What this table holds is the density of states at the Fermi level and Young's modulus of 10 crystals that contain oxygen. None of it is measured: every value comes from PBE calculations run in VASP.

\begin{tabular}{lrrr}
\hline
crystal & structure & DOS at the Fermi level (states/eV per atom) & Young's modulus (GPa) \\
\hline
Sr2ZrNbO6 & P4/mmm & 0.256 & 214 \\
La2AlRuO6 & P4/mmm & 0.292 & 197 \\
Ba2TiTaO6 & P4/mmm & 0.238 & 251 \\
Ba2TiNbO6 & P4/mmm & 0.213 & 250 \\
YCd4PO4 & P4/mmm & 0.016 & 95 \\
CuO & rock salt & 0.757 & 97 \\
VWO4 & Cmmm & 0.423 & 286 \\
ZnCd3O4 & Pm-3m & 0.053 & 126 \\
TaVO4 & Cmmm & 0.475 & 243 \\
NaSbO3 & cubic perovskite & 0.119 & 252 \\
\hline
\end{tabular}

CuO comes out with the highest density of states at the Fermi level in the table, 0.757 states/eV per atom, while YCd4PO4 has the lowest, 0.016 states/eV per atom. In this table the density of states at the Fermi level and the Young's modulus don't show any clear relation to each other.